For 12 films that contain antimony, the table reports the mean nearest-neighbour distance and surface energy. These are calculated values: SevenNet 0.13.0 was used with SevenNet-l3i5 throughout.

\begin{tabular}{lrrrr}
\hline
crystal & crystal structure & film & mean nearest-neighbour distance (Å) & surface energy (J/m²) \\
\hline
CoSbS(100) & Pmn2\_1 & 7.2 Å & 2.24 & 0.889 \\
Al4GaSb3P2(11-20) & R3m & 6.2 Å & 2.51 & 0.529 \\
NiSb2(010) & Pnnm & 6.4 Å & 2.54 & 0.605 \\
MnNiSb(110) & half-Heusler & 10.3 Å & 2.54 & 1.212 \\
TiFeSb4(100) & I422 & 6.6 Å & 2.62 & 0.141 \\
Li2PtSb(110) & F-43m & 6.7 Å & 2.64 & 0.519 \\
GaAlSb2(11-20) & P3m1 & 6.6 Å & 2.64 & 0.392 \\
AlSb(110) & zinc blende & 8.8 Å & 2.66 & 0.476 \\
PdSb2(001) & Pa-3 & 12.9 Å & 2.70 & 0.408 \\
GaInSb2(11-20) & P3m1 & 11.1 Å & 2.72 & 0.306 \\
AlIn4Sb5(010) & Cm & 9.1 Å & 2.79 & 0.306 \\
K2BiSbTe4(010) & C2/m & 11.2 Å & 3.14 & 0.259 \\
\hline
\end{tabular}

The surface energy and the mean nearest-neighbour distance tend to run in opposite directions here: a higher surface energy usually comes with a smaller mean nearest-neighbour distance. Compare PdSb2(001) with TiFeSb4(100). Although PdSb2(001) has the higher surface energy (0.408 J/m², against 0.141 J/m² for TiFeSb4(100)), its mean nearest-neighbour distance of 2.70 Å is larger than the 2.62 Å of TiFeSb4(100). The highest surface energy in the table belongs to MnNiSb(110), at 1.212 J/m². The lowest belongs to TiFeSb4(100), at 0.141 J/m².